### Films with (11-20) faces compared by electron affinity, mean nearest-neighbour distance and minimum direct gap

This entry covers 16 films with (11-20) faces. Their electron affinity, mean nearest-neighbour distance and minimum direct gap were calculated with PBEsol, using the unnamed plane-wave code.

\begin{tabular}{lrrrrr}
\hline
crystal & crystal structure & film & electron affinity (eV) & mean nearest-neighbour distance (Å) & minimum direct gap (eV) \\
\hline
Ca2BrCl3(11-20) & P-6m2 & 4.7 Å & 2.0 & 2.6538 & 4.73 \\
ZnS(11-20) & R3m & 3.8 Å & 3.2 & 2.2342 & 2.98 \\
SrZnCdAs2(11-20) & P3m1 & 4.3 Å & 3.3 & 2.6264 & 1.08 \\
Zn2CdSe2S(11-20) & P3m1 & 4.0 Å & 3.6 & 2.3414 & 2.27 \\
MgZn2CdS4(11-20) & P3m1 & 5.9 Å & 3.6 & 2.3113 & 2.54 \\
MgCd3Te4(11-20) & R3m & 6.9 Å & 3.6 & 2.7590 & 1.71 \\
Zn5Te4Se(11-20) & R3m & 6.4 Å & 3.8 & 2.5280 & 1.81 \\
Be4CdSe2S3(11-20) & R3m & 5.4 Å & 3.9 & 2.1076 & 2.31 \\
Mg2CdHgTe4(11-20) & P3m1 & 11.4 Å & 3.9 & 2.7589 & 1.43 \\
Zn3Hg2TeS4(11-20) & – & 8 Å, Te at the surface & 4.0 & 2.3683 & 1.51 \\
ZnBeS2(11-20) & R3m & 5.4 Å & 4.0 & 2.0975 & 2.28 \\
Mg2ZnCdO4(11-20) & P3m1 & 8.3 Å & 4.1 & 1.9557 & 1.61 \\
ZnTe(11-20) & P6\_422 & 7.1 Å & 4.1 & 2.5960 & 0.59 \\
ZnCd2HgO4(11-20) & P3m1 & 3.5 Å & 4.2 & 2.0129 & 1.48 \\
Ga4Sb2AsN(11-20) & – & 8 Å, N at the surface & 4.4 & 2.2286 & 0.29 \\
Al3InSb3As(11-20) & R3m & 13.0 Å & 4.4 & 2.5796 & 0.35 \\
\hline
\end{tabular}

Sorting by electron affinity roughly sorts by minimum direct gap in the opposite direction. The match is not exact. Compare ZnBeS2(11-20) with SrZnCdAs2(11-20). The electron affinity of ZnBeS2(11-20) is larger, at 4.0 eV versus 3.3 eV. Its minimum direct gap, at 2.28 eV versus 1.08 eV, is larger all the same.